Calculations with PBEsol in SIESTA provided the mean nearest-neighbour distance and density of 15 crystals of space group P4/nmm, which are summarized in the table below.

```
crystal  mean nearest-neighbour distance (Å)  density (g/cm³)
HfTiH4                                 1.953            8.224
NbSiC                                  1.970            6.237
TaAlN                                  2.306            9.434
LiFeP                                  2.334            3.984
CaHF                                   2.336            2.533
LaCoPS                                 2.538            6.106
La2AsN                                 2.550            6.229
ZrNiGe2                                2.562            7.697
ZrCuGe2                                2.602            7.660
LaSnO                                  2.616            6.615
BaCdAsF                                2.706            6.301
ScHfSn                                 2.973            8.328
YAgSb2                                 2.987            7.692
LaAgSb2                                3.016            7.939
InSb                                   3.025            7.017
```

The density ranges from 2.533 g/cm³ for CaHF to 9.434 g/cm³ for TaAlN. For these crystals, knowing the density says little about the mean nearest-neighbour distance. NbSiC and La2AsN have nearly the same density (6.237 g/cm³ and 6.229 g/cm³), but their mean nearest-neighbour distance differs clearly: 1.970 Å against 2.550 Å.